Crystals of space group P-6m2, calculated volume per atom and density

This table holds calculated volume per atom and density for 11 crystals of space group P-6m2. The method was PBE, and the program was VASP. The column of mean atomic mass needs no calculation. The formula fixes it.

| crystal | mean atomic mass (u) | volume per atom (Å³) | density (g/cm³) |
|---|---|---|---|
| Y2TaN3 | 66.8 | 15.42 | 7.19 |
| Ru5Mo | 100.2 | 14.11 | 11.79 |
| ScAl3As4 | 53.2 | 29.95 | 2.95 |
| AgSn2SeI3 | 115.0 | 47.22 | 4.04 |
| ZnBe2O3 | 21.9 | 11.58 | 3.14 |
| SiB2 | 16.6 | 10.25 | 2.68 |
| Al4B3Sb | 32.8 | 14.12 | 3.85 |
| Zr5N | 78.4 | 19.80 | 6.57 |
| ScIn2Se2 | 86.5 | 27.26 | 5.27 |
| In2Te2O | 100.2 | 39.34 | 4.23 |
| Sc5S | 42.8 | 22.95 | 3.10 |

In most cases, where the volume per atom is larger, the mean atomic mass is higher. The trend fails for ScAl3As4 against Ru5Mo. Volume per atom: 29.95 Å³ and 14.11 Å³. Mean atomic mass: 53.2 u and 100.2 u. The mean atomic mass of ScAl3As4 is lower despite the larger volume per atom. The volume per atom is largest for AgSn2SeI3 and smallest for SiB2. The two values are 47.22 Å³ and 10.25 Å³.

Volumes from PBE are usually slightly too large. So the densities are usually slightly too low.